Results: defect formation energy and outward shift of the neighbours for indium vacancies

This table holds the defect formation energy and outward shift of the neighbours of 18 indium vacancies, calculated with PBEsol in VASP 6.6.1.

```json
[
  {"crystal": "In4SbP3", "crystal structure": "Amm2", "defect": "In vacancy (next to 3 P and 1 Sb), cell of 31 atoms", "defect formation energy (eV)": 1.8, "mean outward shift of neighbours (Å)": -0.6},
  {"crystal": "In6Sb5As", "crystal structure": "P3m1", "defect": "In vacancy (site 1 of 6), cell of 35 atoms", "defect formation energy (eV)": 2.1, "mean outward shift of neighbours (Å)": -0.5},
  {"crystal": "Ga2In5P7", "crystal structure": "Imm2", "defect": "In vacancy (site 3 of 3), cell of 27 atoms", "defect formation energy (eV)": 3.8, "mean outward shift of neighbours (Å)": -0.5},
  {"crystal": "Al2In3SbAs4", "crystal structure": "R3m", "defect": "In vacancy (site 2 of 3), cell of 29 atoms", "defect formation energy (eV)": 2.6, "mean outward shift of neighbours (Å)": -0.4},
  {"crystal": "Al2GaIn3Sb6", "crystal structure": "P-4m2", "defect": "In vacancy (site 2 of 2), cell of 23 atoms", "defect formation energy (eV)": 2.3, "mean outward shift of neighbours (Å)": -0.4},
  {"crystal": "In3SbP2", "crystal structure": "I-4m2", "defect": "In vacancy (next to 2 P and 2 Sb), cell of 29 atoms", "defect formation energy (eV)": 2.2, "mean outward shift of neighbours (Å)": -0.4},
  {"crystal": "In4As3P", "crystal structure": "Amm2", "defect": "In vacancy (next to 4 As), cell of 31 atoms", "defect formation energy (eV)": 3.1, "mean outward shift of neighbours (Å)": -0.4},
  {"crystal": "In2AsP", "crystal structure": "R3m", "defect": "In vacancy (next to 3 As and 1 P), cell of 27 atoms", "defect formation energy (eV)": 3.4, "mean outward shift of neighbours (Å)": -0.4},
  {"crystal": "AlIn6As6P", "crystal structure": "Cm", "defect": "In vacancy (site 5 of 6), cell of 27 atoms", "defect formation energy (eV)": 3.3, "mean outward shift of neighbours (Å)": -0.4},
  {"crystal": "Ga2InSb3", "crystal structure": "Cm", "defect": "In vacancy (site 2 of 2), cell of 23 atoms", "defect formation energy (eV)": 1.8, "mean outward shift of neighbours (Å)": -0.4},
  {"crystal": "In2SeS", "crystal structure": "Pmn2_1", "defect": "In vacancy (next to 1 In and 3 Se), cell of 31 atoms", "defect formation energy (eV)": 2.6, "mean outward shift of neighbours (Å)": -0.3},
  {"crystal": "In3SbAs2", "crystal structure": "Cm", "defect": "In vacancy (site 5 of 6), cell of 23 atoms", "defect formation energy (eV)": 3.1, "mean outward shift of neighbours (Å)": -0.2},
  {"crystal": "InSb", "crystal structure": "I-4m2", "defect": "In vacancy, cell of 31 atoms", "defect formation energy (eV)": 0.6, "mean outward shift of neighbours (Å)": -0.1},
  {"crystal": "In7Bi", "crystal structure": "P-6m2", "defect": "In vacancy (site 3 of 3), cell of 23 atoms", "defect formation energy (eV)": 0.5, "mean outward shift of neighbours (Å)": 0.0},
  {"crystal": "Zr2InC", "crystal structure": "P6_3/mmc", "defect": "In vacancy, cell of 31 atoms", "defect formation energy (eV)": 2.7, "mean outward shift of neighbours (Å)": 0.0},
  {"crystal": "GaIn2Te2Se", "crystal structure": "P3m1", "defect": "In vacancy (next to 6 Te), cell of 23 atoms", "defect formation energy (eV)": 0.4, "mean outward shift of neighbours (Å)": 0.0},
  {"crystal": "AlGa3In4N8", "crystal structure": "P3m1", "defect": "In vacancy (site 2 of 4), cell of 47 atoms", "defect formation energy (eV)": 6.4, "mean outward shift of neighbours (Å)": 0.1},
  {"crystal": "LiInO", "crystal structure": "P4/mmm", "defect": "In vacancy, cell of 23 atoms", "defect formation energy (eV)": 1.2, "mean outward shift of neighbours (Å)": 0.3}
]
```

In this set, knowing the defect formation energy of a crystal tells me little about its outward shift of the neighbours. Of all entries, the In vacancy in AlGa3In4N8 comes out with the highest defect formation energy (6.4 eV). The lowest defect formation energy is that of the In vacancy in GaIn2Te2Se, at 0.4 eV. Defect energies are for neutral defects, with atoms exchanged with the pure elements.